The table brings together 8 crystals of space group I-4m2 and their minimum direct gap and volume per atom, every figure the result of a calculation with r2SCAN, run in VASP.

```
crystal  minimum direct gap (eV)  volume per atom (Å³)
ZrSiO4                     3.826                11.409
Ga4InN5                    1.350                12.217
Zn2CdO3                    0.541                13.255
Sc2InN3                    2.268                14.896
NbBiO4                     2.051                15.964
SiO2                       6.578                20.929
SiGe5                      0.739                22.319
SiGe9                      0.653                22.587
```

SiGe9 has the largest volume per atom in the table, 22.587 Å³, and ZrSiO4 the smallest volume per atom, 11.409 Å³. The minimum direct gap and the volume per atom show no clear relation to each other here.